This table holds the band gaps of 9 crystals that contain nickel. The numbers come from TASK calculations run in GPAW. We did not relax the structures with the same method. The relaxation was done before, with PBEsol. The column with mean atomic mass is not a result of the calculations. It follows directly from the formula.

```json
[
  {"crystal": "YNiBi", "structure": "half-Heusler", "band gap (eV)": 0.4, "mean atomic mass (u)": 119},
  {"crystal": "YNiSb", "structure": "half-Heusler", "band gap (eV)": 0.5, "mean atomic mass (u)": 90},
  {"crystal": "NiP2", "structure": "C2/c", "band gap (eV)": 0.6, "mean atomic mass (u)": 40},
  {"crystal": "TiNiSn", "structure": "half-Heusler", "band gap (eV)": 0.6, "mean atomic mass (u)": 75},
  {"crystal": "ZrNiSn", "structure": "half-Heusler", "band gap (eV)": 0.7, "mean atomic mass (u)": 90},
  {"crystal": "TiNiGe", "structure": "half-Heusler", "band gap (eV)": 0.9, "mean atomic mass (u)": 60},
  {"crystal": "TiNiSi", "structure": "half-Heusler", "band gap (eV)": 1.0, "mean atomic mass (u)": 45},
  {"crystal": "K2NiO2", "structure": "I4/mmm", "band gap (eV)": 1.6, "mean atomic mass (u)": 34},
  {"crystal": "NiO", "structure": "R-3m", "band gap (eV)": 2.3, "mean atomic mass (u)": 37}
]
```

As a rule, a larger band gap comes with a lower mean atomic mass. There may be exceptions. The trend is not strict. For TiNiGe the band gap is 0.9 eV, for NiP2 it is 0.6 eV. So TiNiGe has the larger band gap. But the mean atomic mass of TiNiGe (60 u) is higher than that of NiP2 (40 u).

In the series TiNiSi 1.0 eV, TiNiGe 0.9 eV, TiNiSn 0.6 eV, one element is replaced by the next one down its group. Each time, the band gap decreases. The band gap spans from 0.4 eV for YNiBi to 2.3 eV for NiO.